Calculated Poisson's ratio, effective hole mass and electronic permittivity of crystals of space group Im-3m

The table below lists the Poisson's ratio, effective hole mass and electronic permittivity of 12 crystals of space group Im-3m, calculated with PBEsol in VASP 6.6.1.

<table>
<tr><th>crystal</th><th>Poisson's ratio</th><th>hole mass (mₑ)</th><th>electronic relative permittivity</th></tr>
<tr><td>Cs4IBr3</td><td>0.248</td><td>0.86</td><td>3.251</td></tr>
<tr><td>Cs4BrCl3</td><td>0.253</td><td>1.08</td><td>3.022</td></tr>
<tr><td>Cs4I3Cl</td><td>0.246</td><td>0.77</td><td>3.341</td></tr>
<tr><td>Cs3RbCl4</td><td>0.256</td><td>1.22</td><td>2.918</td></tr>
<tr><td>Cs3RbBr4</td><td>0.251</td><td>1.33</td><td>3.135</td></tr>
<tr><td>K4BrCl3</td><td>0.275</td><td>1.14</td><td>2.754</td></tr>
<tr><td>Cs4I3Br</td><td>0.246</td><td>0.80</td><td>3.406</td></tr>
<tr><td>Cs4Br3Cl</td><td>0.251</td><td>1.02</td><td>3.127</td></tr>
<tr><td>Cs4ICl3</td><td>0.252</td><td>0.83</td><td>3.079</td></tr>
<tr><td>CsRb3Cl4</td><td>0.258</td><td>1.60</td><td>2.807</td></tr>
<tr><td>K4Br3Cl</td><td>0.277</td><td>1.02</td><td>2.898</td></tr>
<tr><td>Cs3RbI4</td><td>0.247</td><td>1.02</td><td>3.459</td></tr>
</table>

Where the Poisson's ratio is higher, the electronic permittivity is usually lower. One pair that goes against it is Cs3RbI4 (Poisson's ratio 0.247, electronic permittivity 3.459) and Cs4I3Cl (Poisson's ratio 0.246, electronic permittivity 3.341). Cs3RbI4 has the higher Poisson's ratio, yet its electronic permittivity is higher. A series in which one element moves down its group shows the Poisson's ratio decreasing at every step: Cs3RbCl4 0.256, Cs3RbBr4 0.251, Cs3RbI4 0.247. The 5 crystals that contain iodine have a mean Poisson's ratio of 0.248, the others one of 0.260.